# Log entry: electron affinity and ionisation energy of single layers that contain iodine

The table below lists electron affinity and ionisation energy for 6 single layers that contain iodine, all calculated with PBE in ABINIT.

| crystal | electron affinity (eV) | ionisation energy (eV) |
|---|---|---|
| CdI2 | 3.93 | 6.411 |
| GeI2 | 3.87 | 5.975 |
| BiI3 | 4.03 | 6.607 |
| InI | 2.73 | 4.877 |
| CuI | 2.71 | 4.768 |
| SnI2 | 3.97 | 6.009 |

Roughly speaking, ionisation energy follows electron affinity: a larger electron affinity mostly goes with a higher ionisation energy. Compare SnI2 with CdI2: electron affinity is 3.97 eV and 3.93 eV, ionisation energy is 6.009 eV and 6.411 eV. So SnI2 has the larger electron affinity but the lower ionisation energy. BiI3 comes out with the largest electron affinity, 4.03 eV. The smallest electron affinity belongs to CuI, at 2.71 eV.